Volume per atom and density for a set of crystals of two elements

This table covers 13 crystals of two elements. The columns give volume per atom and density, calculated with PET-OMAD-S using UPET.

\begin{tabular}{lrrr}
\hline
crystal & structure & volume per atom (Å³) & density (g/cm³) \\
\hline
TaBe2 & cubic Laves & 11.34 & 9.711 \\
Ir3W & P6\_3/mmc & 14.29 & 22.088 \\
AuF & I4\_1/amd & 18.44 & 9.724 \\
Pb3O4 & P4\_2/mbc & 18.72 & 8.687 \\
MgAg2 & P6\_3/mmc & 18.73 & 7.093 \\
Hf5Ga3 & P6\_3/mcm & 19.10 & 11.970 \\
As3P & R-3m & 19.65 & 5.403 \\
Li5Mg3 & Cmmm & 19.89 & 1.123 \\
LiCl & zinc blende & 20.08 & 1.753 \\
Si5Ge7 & P3m1 & 21.47 & 4.181 \\
AlSb & I4\_1/amd & 22.24 & 5.553 \\
SnSb & WC type & 26.18 & 7.626 \\
Li3La & P4/mmm & 26.87 & 2.468 \\
\hline
\end{tabular}

Crystals with a higher density mostly have a smaller volume per atom. One exception involves SnSb and Li5Mg3. Of the two, SnSb has the higher density, 7.626 g/cm³ to 1.123 g/cm³. Its volume per atom, at 26.18 Å³, is larger than the 19.89 Å³ of Li5Mg3.

The volume per atom is larger for SnSb than for Li5Mg3. Yet SnSb is the denser of the two. The reason is the mean atomic mass, 120.23 u for SnSb against 13.45 u for Li5Mg3. Since density is mass over volume per atom, this explains it. Of all entries, Li3La has the largest volume per atom (26.87 Å³). TaBe2 has the smallest (11.34 Å³).